# Calculated mean nearest-neighbour distance, surface energy and band gap across films that contain indium

We computed mean nearest-neighbour distance, surface energy and band gap with r2SCAN in the unnamed plane-wave code for 9 films that contain indium, and the table gives the results.

```
crystal,crystal structure,film,mean nearest-neighbour distance (Å),surface energy (J/m²),band gap (eV)
V2In(110),I4/mmm,6.7 Å,2.495,1.99,0.0
InBi(010),Immm,18.6 Å,3.044,0.35,0.0
AlInBAs3(100),Imm2,7.6 Å,2.300,0.61,0.2
GaInAg2Se4(100),I-4,12.0 Å,2.458,0.61,0.8
YInN2(110),P4/mmm,4.8 Å,2.281,0.95,0.0
InAu3Sb2(100),I4/mmm,4.0 Å,2.672,0.45,0.0
In6PN5(10-10),P31m,10.9 Å,2.151,1.38,0.6
InAgSe2(110),I-42d,6.6 Å,2.557,0.35,1.8
In5Sb2P3(11-20),R3m,6.5 Å,2.625,0.55,0.7
```

For most of these crystals, a higher surface energy goes along with a smaller mean nearest-neighbour distance. The tendency does not hold for V2In(110) and AlInBAs3(100). The surface energy is 1.99 J/m² for V2In(110) and 0.61 J/m² for AlInBAs3(100), while the mean nearest-neighbour distance is 2.495 Å and 2.300 Å respectively, so the mean nearest-neighbour distance of V2In(110) is larger.